Below are density and lattice parameter a of 16 crystals with the rock-salt structure. They come from BLYP+D4 calculations run in VASP 6.6.1. The formula of each crystal fixes its mean atomic mass. The calculations play no part in it.

```
crystal  mean atomic mass (u)  density (g/cm³)  a (Å)
GaN                      41.9              7.3  4.231
ZrB                      51.0              5.8  4.898
SnSe                     98.8              5.5  6.193
NiO                      37.3              6.6  4.226
SrO                      51.8              4.9  5.197
MgS                      28.2              2.7  5.165
HfN                      96.2             13.7  4.535
BaS                      84.7              4.2  6.457
PbTe                    167.4              7.5  6.671
AlN                      20.5              4.2  4.021
TaC                      96.5             14.1  4.492
MnS                      43.5              4.7  4.967
EuS                      92.0              6.1  5.836
SnTe                    123.2              6.3  6.396
LaTe                    133.3              6.5  6.478
TlF                     111.7              7.9  5.734
```

The largest lattice parameter a belongs to PbTe. The smallest belongs to AlN. Crystals with a larger lattice parameter a mostly have a higher mean atomic mass as well. SrO and TaC go against the tendency. The lattice parameter a is larger for SrO, at 5.197 Å against 4.492 Å. Its mean atomic mass is still lower, at 51.8 u against 96.5 u. A further exception is BaS compared with TlF. The lattice parameter a of BaS is larger: 6.457 Å versus 5.734 Å. Its mean atomic mass is still lower: 84.7 u versus 111.7 u. The 3 crystals that contain tellurium have a mean lattice parameter a of 6.515 Å. The others average 5.073 Å.